The table lists ionisation energy, band gap and electron affinity for 8 sheets that contain tellurium. All values were calculated with HSE06 in VASP. The atomic positions and cells were first relaxed with r2SCAN+D3(BJ).

<table>
<tr><th>crystal</th><th>form</th><th>ionisation energy (eV)</th><th>band gap (eV)</th><th>electron affinity (eV)</th></tr>
<tr><td>ThTe3</td><td>2 layers</td><td>5.923</td><td>1.3</td><td>4.659</td></tr>
<tr><td>Sb2TeSe2</td><td>turned 180°, Se over Se</td><td>5.652</td><td>1.1</td><td>4.587</td></tr>
<tr><td>Bi2Te2S</td><td>2 layers</td><td>5.573</td><td>1.1</td><td>4.489</td></tr>
<tr><td>Bi2Te3</td><td>3 layers</td><td>5.362</td><td>0.9</td><td>4.430</td></tr>
<tr><td>CrGeTe3</td><td>2 layers</td><td>5.312</td><td>0.9</td><td>4.412</td></tr>
<tr><td>Sb2Te3</td><td>3 layers</td><td>4.893</td><td>0.6</td><td>4.319</td></tr>
<tr><td>ThTe2I2</td><td>2 layers</td><td>5.902</td><td>1.8</td><td>4.054</td></tr>
<tr><td>InTe</td><td>turned 180°, Te over Te</td><td>5.588</td><td>1.9</td><td>3.725</td></tr>
</table>

There is a tendency here. A larger band gap mostly means a higher ionisation energy. Compare InTe with ThTe3. InTe has the larger band gap: 1.9 eV against 1.3 eV. Its ionisation energy is lower, though: 5.588 eV against 5.923 eV. InTe has the largest band gap, at 1.9 eV. Sb2Te3 has the smallest, at 0.6 eV.